Point defects in crystals that contain magnesium and their change in volume per atom and distance to the site's neighbours

So what's in the table: 8 point defects in crystals that contain magnesium, with change in volume per atom and distance to the site's neighbours for each, worked out using r2SCAN in VASP.

```
crystal   crystal structure                      defect  change in volume (%)  mean distance to neighbours (Å)
NaMgSb               P4/nmm  Cu-doped, cell of 24 atoms                 -3.05                           3.1709
MgTe                    R3m   P-doped, cell of 24 atoms                 -2.44                           2.5355
Mg2SnSe3               Immm  Ga-doped, cell of 30 atoms                 -2.15                           2.8508
Mg3Sb2                P-3m1  In-doped, cell of 45 atoms                  0.49                           3.0423
MgZnO2                   Pm   H-doped, cell of 32 atoms                  1.67                           2.1009
Mg4CdO5               I-4m2                       20% N                  2.78                           2.1000
MgO               rock salt                    12.5% Ga                  4.29                           2.1813
MgMoO4                 P2/c                     12.5% P                 10.81                           2.2230
```

Crystals with a larger distance to the site's neighbours mostly have a smaller change in volume per atom. In-doped Mg3Sb2 and P-doped MgTe don't follow the trend. The distance to the site's neighbours of In-doped Mg3Sb2 is 3.0423 Å, that of P-doped MgTe 2.5355 Å, yet In-doped Mg3Sb2 has the larger change in volume per atom: 0.49 % against -2.44 %. MgMoO4 with 12.5% P and H-doped MgZnO2 don't follow it either: MgMoO4 with 12.5% P has the larger distance to the site's neighbours, 2.2230 Å to 2.1009 Å for H-doped MgZnO2, but a change in volume per atom of 10.81 %, which is larger than the 1.67 % of H-doped MgZnO2. The range of distance to the site's neighbours runs from 2.1000 Å for Mg4CdO5 with 20% N up to 3.1709 Å for Cu-doped NaMgSb.